We calculated the shear modulus, elastic constant C33 and formation energy for 10 crystals of space group P-6m2 and collected the results in the table below. The method was SevenNet-0, and the program was SevenNet.

```
crystal,shear modulus (GPa),C33 (GPa),formation energy (eV/atom)
Na2LiSbO4,12.53,55,-1.3604
TaNb3N4,88.20,482,-1.0137
Nb2CO,72.62,537,-0.8818
Cs2TiPCl,6.78,49,-0.8187
Zr4AlGaC2,43.51,185,-0.7177
AlGaIn2Se6,6.03,77,-0.5006
TaNbCo4,50.99,302,-0.2159
Zn5Co3Ru2,18.73,116,0.0491
Hf2V,20.50,164,0.2406
Zr2V,20.09,156,0.3087
```

Looking down the formation energy column, we found the largest value for Zr2V (0.3087 eV/atom) and the smallest for Na2LiSbO4 (-1.3604 eV/atom). In this set of crystals, the shear modulus told us little about the formation energy. We saw no clear pattern between them.